Computed band gaps of crystals that contain zinc

Using VASP with RPBE, I obtained band gaps for 8 crystals that contain zinc. These are listed in the table. For the structures, I used those obtained earlier by relaxation with r2SCAN. The column with the mean atomic mass comes from the formulas, not from the calculations.

```
crystal        structure  band gap (eV)  mean atomic mass (u)
ZnCdTe2           Pmn2_1          0.971                 108.2
Zn2CdHg3Se3S3       P31m          0.303                  98.2
ZnAu2SnS4            I-4          0.000                  88.3
Zn2CdSn3Se3S3       P31m          0.702                  77.7
Ca3Zn2CdSe3S3       P31m          1.718                  58.0
Cu2ZnSnS4            I-4          0.292                  54.9
Mg2ZnCdS4         P4/mmm          0.000                  44.3
K4ZnP2            C222_1          1.356                  40.5
```

I see no clear relation between the band gap and the mean atomic mass in this table.